Computed densities of states near the Fermi level for crystals of three elements

Using VASP and SCAN, we obtained the densities of states near the Fermi level of 14 crystals of three elements, listed in the table that follows. The crystal structures had been relaxed with PBEsol before these calculations. The mean atomic mass needs no calculation beyond the formula of each crystal.

```
crystal           DOS within 0.2 eV of the Fermi level (states/eV per atom)  mean atomic mass (u)
AgSiB (P6_3/mmc)                                                       0.14                    49
GaCdCu (Pmmm)                                                          0.29                    82
AgInTe2 (R-3m)                                                         0.50                   119
Si5Ge2C3 (I-4m2)                                                       0.19                    32
InB4Sb5 (Cm)                                                           0.13                    77
Si3GeC4 (R3m)                                                          0.08                    26
Pd2SiGe (P2_1)                                                         0.28                    78
Ru2SiGe (P4/mmm)                                                       0.13                    76
Ga2PN (R3m)                                                            0.06                    46
NiIr3Si4 (Pm)                                                          0.23                    93
PdPt5Ge3 (Amm2)                                                        0.22                   144
Hf5CN4 (R-3m)                                                          0.29                    96
NbRu6Mo (P-6m2)                                                        1.20                    99
CoPdSn2 (Pnnm)                                                         0.50                   101
```

The density of states near the Fermi level ranges from 0.06 states/eV per atom for Ga2PN to 1.20 states/eV per atom for NbRu6Mo. The mean atomic mass and the density of states near the Fermi level largely go together in this set: a higher mean atomic mass usually comes with a higher density of states near the Fermi level. One departure concerns PdPt5Ge3 and GaCdCu. With 144 u, PdPt5Ge3 has a higher mean atomic mass than GaCdCu with 82 u, but its density of states near the Fermi level is lower: 0.22 states/eV per atom compared with 0.29 states/eV per atom. The tendency also fails for InB4Sb5 compared with Si5Ge2C3. The mean atomic mass of InB4Sb5 is higher (77 u against 32 u), and yet its density of states near the Fermi level is lower than that of Si5Ge2C3 (0.13 states/eV per atom against 0.19 states/eV per atom).